**Gap between filled and empty levels and defect formation energy of point defects in crystals that contain oxygen**

The table lists 15 point defects in crystals that contain oxygen with their gap between filled and empty levels and defect formation energy. All values were calculated with PBE in SIESTA.

```
crystal,crystal structure,defect,gap between filled and empty levels (eV),defect formation energy (eV)
NaLiTa2O6,R3,"Na-on-Li antisite, cell of 40 atoms",3.13,0.3
P2O5,Fdd2,"O vacancy (site 2 of 3), cell of 41 atoms",3.58,1.5
Bi2Se2O,–,"Se vacancy (1-fold site), sheet, cell of 19 atoms",0.18,1.5
WO3,P4/nmm,"H interstitial, cell of 33 atoms",0.20,2.3
LiAgO,P-42m,"O vacancy (next to 2 Ag and 2 Li), cell of 23 atoms",1.34,2.6
NiO,R-3m,"O interstitial, cell of 29 atoms",0.74,3.1
HfCdO3,R32,"Cd interstitial, cell of 31 atoms",0.09,3.6
MgZnO2,Cm,"O vacancy (next to 1 Mg and 3 Zn), −2% biaxial strain in the (10-10) plane, cell of 31 atoms",2.29,4.3
LaAlO3,I4/mcm,"La-on-Al antisite, cell of 40 atoms",3.79,5.6
Sc2ZnO4,R3m,"O vacancy (next to 3 Sc), cell of 27 atoms",0.77,6.3
ZnIn2O4,spinel,"In vacancy, cell of 27 atoms",0.00,7.7
InHO2,Pmn2_1,"In vacancy, cell of 31 atoms",0.04,8.9
TaAgO3,R-3c,"Ag-on-Ta antisite, cell of 30 atoms",0.09,11.9
ZrSiO4,I4_1/a,"Zr vacancy, cell of 23 atoms",0.00,16.4
MgZnW2O8,P2,"W vacancy (site 2 of 2), cell of 23 atoms",0.00,16.7
```

The W vacancy in MgZnW2O8 has the highest defect formation energy in the table, at 16.7 eV. The Na-on-Li antisite in NaLiTa2O6 has the lowest defect formation energy, at 0.3 eV. Crystals with a higher defect formation energy tend to have a smaller gap between filled and empty levels. The rule is not strict.

Compare the La-on-Al antisite in LaAlO3 and the Se vacancy in Bi2Se2O. The La-on-Al antisite in LaAlO3 has the higher defect formation energy, 5.6 eV against 1.5 eV. But its gap between filled and empty levels, 3.79 eV, is larger than the 0.18 eV of the Se vacancy in Bi2Se2O. The same happens with the O vacancy in MgZnO2 and the H interstitial in WO3. Of the two, the O vacancy in MgZnO2 has the higher defect formation energy: 4.3 eV as against 2.3 eV. But the gap between filled and empty levels of the O vacancy in MgZnO2 is larger than that of the H interstitial in WO3, at 2.29 eV as against 0.20 eV.

These are neutral defects. The pure elements serve as the source and sink of atoms for their energies.